The table lists 7 point defects in crystals that contain antimony. For each, it gives the substitution energy and maximum gap near the Fermi level. The values were calculated with r2SCAN+D3(BJ) in VASP 6.6.1.

```
crystal    crystal structure                      defect  substitution energy (eV)  max. gap near the Fermi level (eV)
Sb2Te3                  R-3m  Li-doped, cell of 35 atoms                    -1.061                                0.52
BiSbTeSe2                R3m  Br-doped, cell of 35 atoms                    -0.046                                0.62
Sb4Te5Se                 R3m   S-doped, cell of 40 atoms                     0.060                                0.30
SbSI                    Pnma  Si-doped, cell of 24 atoms                     0.665                                1.18
BiSb3Te6                  P1  As-doped, cell of 30 atoms                     0.891                                0.41
Sb2Se3                  Pnma   P-doped, cell of 40 atoms                     1.584                                0.92
Sb2TeSe2                 R3m  Si-doped, cell of 35 atoms                     2.224                                0.44
```

The substitution energy was highest for Si-doped Sb2TeSe2 (2.224 eV) and lowest for Li-doped Sb2Te3 (-1.061 eV). We looked for a link between maximum gap near the Fermi level and substitution energy. The table showed none that was clear. Neutral defects were used. Each energy counted atoms as exchanged with the pure elements.